## Fermi velocities, computed for crystals that contain lithium

We calculated Fermi velocities for 8 crystals that contain lithium with PBEsol, using Elk, and put the results in the table below. All structures had already been relaxed with r2SCAN before these calculations. The mean atomic mass is fixed by the formula alone and isn't an output of the calculations.

| crystal | mean atomic mass (u) | mean Fermi velocity (×10⁵ m/s) |
|---|---|---|
| LiIn (CsCl type) | 60.9 | 12.2 |
| LiIn (R-3m) | 60.9 | 9.3 |
| LiCd2Ge (F-43m) | 76.1 | 9.0 |
| LiInAuSn (F-43m) | 109.4 | 8.7 |
| Li2AlRh (F-43m) | 35.9 | 7.8 |
| LiIn (Fd-3m) | 60.9 | 6.2 |
| LiO (rock salt) | 11.5 | 2.6 |
| LiO (zinc blende) | 11.5 | 1.7 |

The highest Fermi velocity in the table belongs to LiIn (CsCl type), at 12.2 ×10⁵ m/s, and the lowest to LiO (zinc blende), at 1.7 ×10⁵ m/s. In most cases, a crystal with a higher Fermi velocity also has a higher mean atomic mass. One exception is LiIn (CsCl type) against LiInAuSn: LiIn (CsCl type) has the higher Fermi velocity (12.2 ×10⁵ m/s versus 8.7 ×10⁵ m/s), but its mean atomic mass is lower, 60.9 u versus 109.4 u. If you split off the 4 crystals that contain indium, their average Fermi velocity is 9.1 ×10⁵ m/s, compared with 5.3 ×10⁵ m/s for the others.